Using Quantum ESPRESSO 7.5 with LDA, I calculated the band gaps of 18 crystals of space group Cm that contain nitrogen, as listed below. I used structures that had been relaxed beforehand with r2SCAN. Unlike the other columns, the mean atomic mass came from the formula alone.

| crystal | band gap (eV) | mean atomic mass (u) |
|---|---|---|
| Zr3NbMo2N6 | 0.000 | 53.54 |
| In6Sb2As2PN | 0.000 | 93.94 |
| Al3GaIn2As3N3 | 0.000 | 53.92 |
| Zr2HfMoC2N2 | 0.000 | 63.62 |
| Zr2HfMoN4 | 0.000 | 64.11 |
| TaNb2N3 | 0.000 | 68.13 |
| Ta2Nb2CN3 | 0.000 | 75.22 |
| AlGaPN | 0.000 | 35.42 |
| YSc4InN6 | 0.352 | 38.97 |
| ScAlN2 | 0.445 | 24.99 |
| Sc3AlGaN5 | 0.709 | 30.16 |
| AlIn3B2N6 | 0.771 | 39.76 |
| MgSiGeSnN4 | 0.939 | 37.47 |
| Sc3AlInN5 | 1.074 | 34.67 |
| ScAl2Ga2InN6 | 2.041 | 36.44 |
| AlBN2 | 2.064 | 16.45 |
| Al3Ga2InN6 | 2.065 | 34.94 |
| ScAl3Ga2N6 | 3.123 | 29.12 |

For the 10 crystals that contain aluminium, the band gap averaged 1.229 eV, compared with 0.161 eV for the remaining ones. The band gap and the mean atomic mass tended to move in opposite directions: where the band gap was larger, the mean atomic mass was mostly lower. This did not hold for ScAl2Ga2InN6 compared with ScAlN2. With a larger band gap of 2.041 eV against 0.445 eV, ScAl2Ga2InN6 still had a higher mean atomic mass, 36.44 u against 24.99 u. Another exception was AlIn3B2N6. Its band gap of 0.771 eV was larger than the 0.000 eV of AlGaPN, but its mean atomic mass, 39.76 u, was higher than the 35.42 u of AlGaPN.